We look at the formation energy, density and mean nearest-neighbour distance of 8 crystals of four elements. The numbers are calculated, not measured. The method is PBE, and the program is VASP. The mean atomic mass follows from the formula, not from the calculations.

| crystal | structure | formation energy (eV/atom) | density (g/cm³) | mean atomic mass (u) | mean nearest-neighbour distance (Å) |
|---|---|---|---|---|---|
| LaAlPt2Si | P4/nmm | -1.1049 | 10.126 | 116.8 | 2.654 |
| Ni2PtRuGe4 | Pm | -0.3259 | 9.711 | 88.0 | 2.428 |
| W2SiGeO8 | Cmm2 | -1.8452 | 8.131 | 49.7 | 1.869 |
| TiNbVN3 | P-6m2 | -1.2165 | 6.586 | 39.0 | 2.135 |
| Ta2NbWS8 | P2/m | -0.7494 | 6.384 | 74.6 | 2.422 |
| TiVCo2Si2 | Pmn2_1 | -0.7027 | 6.032 | 45.5 | 2.359 |
| In3SbAsP | Pm | -0.1608 | 5.156 | 95.4 | 2.664 |
| ZnGeSeS | Pmm2 | -0.3453 | 4.840 | 62.3 | 2.482 |

The formation energy is highest for In3SbAsP (-0.1608 eV/atom). It is lowest for W2SiGeO8 (-1.8452 eV/atom). A higher formation energy usually means a larger mean nearest-neighbour distance in this table. The link is a tendency, not an exact one.

Ni2PtRuGe4 and LaAlPt2Si do not fit the tendency. Ni2PtRuGe4 has a higher formation energy (-0.3259 eV/atom, against -1.1049 eV/atom for LaAlPt2Si). Its mean nearest-neighbour distance is smaller all the same (2.428 Å, against 2.654 Å). The mean formation energy is -1.2176 eV/atom for the 3 crystals that contain silicon. It is -0.5596 eV/atom for the others.